This table holds calculated minimum direct gaps for 16 crystals of space group Pmm2. The method was LDA, and the program was GPAW 26.7.0. The structures used here had been relaxed with PBE. The mean atomic masses are fixed by the formulas and were not calculated.

```
crystal	mean atomic mass (u)	minimum direct gap (eV)
AlIn3N4	53.4	0.1
TaNb3N4	64.5	0.6
AlGaIn2P4	56.3	1.0
Sr2HfPbO6	65.7	1.1
Al3InAsP3	45.5	1.5
Sr2ScTaO6	49.7	1.6
TiSnPb2O6	67.7	1.8
Zr2SnPbO6	60.4	1.8
Ba2TaBiO6	76.1	2.2
ZrHf2TiO8	52.0	2.2
HfTiPb2O6	73.7	2.3
Mg2ScTaO6	37.1	2.7
CaTi2PbO6	43.9	2.9
Ca2ScTaO6	40.2	3.0
SrZr2PbO6	57.3	3.3
Sr2ZrHfO6	54.1	3.7
```

Of all entries, Sr2ZrHfO6 has the largest minimum direct gap (3.7 eV) and AlIn3N4 the smallest (0.1 eV). In these data, mean atomic mass does not follow minimum direct gap in any clear way.

For Mg2ScTaO6 2.7 eV, Ca2ScTaO6 3.0 eV, Sr2ScTaO6 1.6 eV, which differ only in one element from the same group, the minimum direct gap follows no single direction. For the 12 crystals that contain oxygen, the minimum direct gap averages 2.4 eV. The remaining crystals average 0.8 eV.